## Computed distance to the site's neighbours and density of states near the Fermi level for point defects in crystals that contain niobium

The values in the table below are the distance to the site's neighbours and density of states near the Fermi level of 16 point defects in crystals that contain niobium, calculated with PBE using VASP 6.6.1.

```
crystal,crystal structure,defect,mean distance to neighbours (Å),DOS within 0.4 eV of the Fermi level (states/eV per atom)
Sr2TiNbO6,P4/mmm,8.33% As,2.369,0.173
ZrHf4NbN6,P3m1,25% Pb,3.108,0.292
Nb2AlC,P6_3/mmc,"Cd-doped, −0.75% biaxial strain in the (0001) plane, cell of 32 atoms",3.017,0.386
NbAlWC,P-6m2,"N-doped, cell of 32 atoms",2.167,0.486
NbSe2,–,"8.33% Bi, sheet",2.901,0.586
Nb4C3N,P-6m2,25% W,2.216,0.533
Nb2WCN2,P3m1,"Se-doped, cell of 24 atoms",2.396,0.198
NbW4,R-3m,14.3% Ta,2.786,0.424
Ta2Nb4C3N3,P3m1,11.1% Si,2.402,0.382
Ti3Nb3Al2C4,P-3m1,16.7% Sc,2.211,0.323
Ti5NbN6,P-3m1,16.7% C,2.150,0.404
ZrNbC2,P4/mmm,"Hf-doped, cell of 32 atoms",2.280,0.301
NbMoCN,P3m1,25% O,2.238,0.418
NbSnS2,P6_3/mmc,"Ga-doped, cell of 32 atoms",2.805,0.360
Ti3NbC4,R-3m,25% P,2.572,0.345
Nb4AsP3,C2,25% Hf,2.621,0.455
```

The distance to the site's neighbours and the density of states near the Fermi level do not seem to be connected in any obvious way here. With a distance to the site's neighbours of 2.369 Å, Sr2TiNbO6 with 8.33% As is almost level with Ta2Nb4C3N3 with 11.1% Si at 2.402 Å, but the density of states near the Fermi level is 0.173 states/eV per atom for Sr2TiNbO6 with 8.33% As and 0.382 states/eV per atom for Ta2Nb4C3N3 with 11.1% Si.